## Comparing crystals that contain arsenic by mean nearest-neighbour distance, formation energy and density

For 13 crystals that contain arsenic, we calculated the mean nearest-neighbour distance, formation energy and density with PBE+D3(BJ), using GPAW, and gathered the results in the table. The mean atomic mass is simply worked out from the formula, not calculated like the other properties.

```
crystal,structure,mean nearest-neighbour distance (Å),mean atomic mass (u),formation energy (eV/atom),density (g/cm³)
Bi7AsSe4,P3m1,2.97,154.47,-0.1608,8.84
In3Sb2As,Imm2,2.70,110.48,-0.0851,5.66
CaCdAsCl,P-6m2,2.68,65.72,-1.0886,3.88
AlIn2Sb2As,P3m1,2.68,95.84,-0.0683,5.22
ZrHfAs2Br2,P2/m,2.67,96.56,-0.9218,6.75
TaAsBr,R3m,2.60,111.93,-0.4010,8.61
Mg2AsBr,R3m,2.55,50.86,-0.7539,3.03
GaIn2As2P,P3m1,2.53,80.03,-0.1917,5.17
ScGaBAs3,P6_3mc,2.46,58.38,-0.0626,5.77
Zn2AsBr,P3m1,2.44,71.40,-0.2294,4.67
As2Se2O,P4/nmm,2.35,64.76,-0.2790,5.81
TaAsF8,Cmmm,1.90,40.79,-2.5323,4.42
BAsO4,I-4,1.52,24.95,-1.6480,3.59
```

There is a clear tendency here for a larger mean nearest-neighbour distance to come with a higher mean atomic mass. The trend does not hold for Mg2AsBr and Zn2AsBr. With 2.55 Å against 2.44 Å, Mg2AsBr is the one whose mean nearest-neighbour distance is larger, but its mean atomic mass is lower (50.86 u against 71.40 u). No crystal in the table exceeds the mean nearest-neighbour distance of Bi7AsSe4, at 2.97 Å, and none falls below that of BAsO4, at 1.52 Å. The mean nearest-neighbour distance barely differs between TaAsBr (2.60 Å) and Mg2AsBr (2.55 Å), but the mean atomic mass clearly does, at 111.93 u and 50.86 u.